### Work function and mean nearest-neighbour distance across a set of films with (110) faces

This table covers 17 films with (110) faces. For each crystal it gives work function and mean nearest-neighbour distance. The values come from PBEsol calculations run in VASP.

```
crystal,crystal structure,film,work function (eV),mean nearest-neighbour distance (Å)
WMo(110),CsCl type,6.7 Å,4.89,2.6609
TiNiSi(110),half-Heusler,5.9 Å,4.23,2.3163
LiPd2Sn(110),Heusler,6.6 Å,4.19,2.6151
B4As3P(110),–,"14 Å, P at the surface",5.11,2.0211
Pd3Ge2Sn10(110),–,"8 Å, Ge at the surface",4.41,2.6768
CsCd2(110),–,"8 Å, Cd at the surface",2.97,3.6169
CoGe(110),CsCl type,10.2 Å,4.72,2.4243
NiO2(110),I4/m,13.3 Å,7.55,1.8428
NbP(110),I4_1md,4.7 Å,4.70,2.4843
AlGaAu(110),P4mm,12.9 Å,4.66,2.5778
MgIn(110),P4/mmm,13.7 Å,3.98,3.1473
Ga5As3N2(110),–,"10 Å, N at the surface",4.78,2.1830
ZrTaSi4(110),–,"7 Å, Ta at the surface",3.92,2.5010
FeCo4(110),I4/mmm,6.9 Å,4.72,2.4056
MgZrInRu(110),P4mm,9.3 Å,4.17,2.7308
Fe3Ni2(110),C2/m,11.2 Å,4.78,2.3873
Ti(110),fcc,5.7 Å,3.42,2.6938
```

Crystals with a larger mean nearest-neighbour distance mostly have a smaller work function. The tendency does not hold for every pair. For WMo(110), the mean nearest-neighbour distance is larger than for TiNiSi(110) (2.6609 Å and 2.3163 Å), but the work function is larger (4.89 eV and 4.23 eV). Of all crystals in the table, NiO2(110) has the largest work function, with 7.55 eV. CsCd2(110) has the smallest, with 2.97 eV.